## Mean nearest-neighbour distance and bulk modulus of crystals of space group Pmmm

The data set covers 18 crystals of space group Pmmm. For each of them it gives the mean nearest-neighbour distance and bulk modulus, calculated with MACE-MPA-0 using MACE.

```
crystal      mean nearest-neighbour distance (Å)  bulk modulus (GPa)
TaAlB4                                    1.9566                 278
CoNiPtRu                                  2.6051                 246
HfIr2WO8                                  2.0354                 218
SnSiO4                                    1.8934                 212
FeNiPdIr                                  2.6293                 210
Sc2AlInN4                                 2.1740                 203
Co2PdPt                                   2.6560                 198
FeCoPdPt                                  2.6785                 197
AlIn3N4                                   2.2162                 188
Fe2PdPt                                   2.6931                 187
MnFePdPt                                  2.6848                 179
CoNiCu2                                   2.4858                 157
Mg2Co3Ni3C2                               2.0432                 153
Zr2SiGe                                   2.7422                 125
ScTaGa2                                   2.8449                 122
InCuAu2                                   2.9012                 105
Al7Co                                     2.6496                  97
Sn4Se3S                                   2.9831                  50
```

Sorting by bulk modulus brings out a trend: the mean nearest-neighbour distance is mostly smaller where the bulk modulus is higher, even if not in every case. For Co2PdPt and Mg2Co3Ni3C2 the tendency is reversed: bulk modulus 198 GPa against 153 GPa, mean nearest-neighbour distance 2.6560 Å against 2.0432 Å, so Co2PdPt has the higher bulk modulus but the larger mean nearest-neighbour distance. AlIn3N4 and Fe2PdPt have nearly the same bulk modulus (188 GPa and 187 GPa) but clearly different mean nearest-neighbour distance: 2.2162 Å against 2.6931 Å.